Here are the shear modulus, Poisson's ratio, Debye temperature and density of 8 crystals that contain sulfur. None of these values is taken from experiment: each comes from my own SevenNet-0 calculation in SevenNet. Whether all of these crystals can be made is not something these calculations show, and some exist only on paper.

```json
[
  {"crystal": "Pb4SeS3", "structure": "Pmmm", "shear modulus (GPa)": 20, "Poisson's ratio": 0.31, "elastic Debye temperature (K)": 180.77, "density (g/cm³)": 7.483},
  {"crystal": "BaPbS2", "structure": "R-3m", "shear modulus (GPa)": 21, "Poisson's ratio": 0.30, "elastic Debye temperature (K)": 209.08, "density (g/cm³)": 5.591},
  {"crystal": "La2CdS4", "structure": "spinel", "shear modulus (GPa)": 18, "Poisson's ratio": 0.33, "elastic Debye temperature (K)": 225.40, "density (g/cm³)": 4.176},
  {"crystal": "NaLi4Ag3S4", "structure": "P-43m", "shear modulus (GPa)": 13, "Poisson's ratio": 0.37, "elastic Debye temperature (K)": 238.57, "density (g/cm³)": 3.700},
  {"crystal": "CsKZnS2O6", "structure": "R3m", "shear modulus (GPa)": 18, "Poisson's ratio": 0.29, "elastic Debye temperature (K)": 289.01, "density (g/cm³)": 3.745},
  {"crystal": "Mg3Zn2CdS6", "structure": "Pm", "shear modulus (GPa)": 23, "Poisson's ratio": 0.33, "elastic Debye temperature (K)": 320.38, "density (g/cm³)": 3.113},
  {"crystal": "LiNbS2", "structure": "P-3m1", "shear modulus (GPa)": 30, "Poisson's ratio": 0.30, "elastic Debye temperature (K)": 350.57, "density (g/cm³)": 4.283},
  {"crystal": "Mg2SeS", "structure": "R-3m", "shear modulus (GPa)": 32, "Poisson's ratio": 0.30, "elastic Debye temperature (K)": 375.93, "density (g/cm³)": 3.414}
]
```

In most cases, the crystal with the higher density has the lower Debye temperature. I note an exception in LiNbS2 and NaLi4Ag3S4: LiNbS2 has the higher density (4.283 g/cm³, against 3.700 g/cm³ for NaLi4Ag3S4), while its Debye temperature of 350.57 K is higher than the 238.57 K of NaLi4Ag3S4.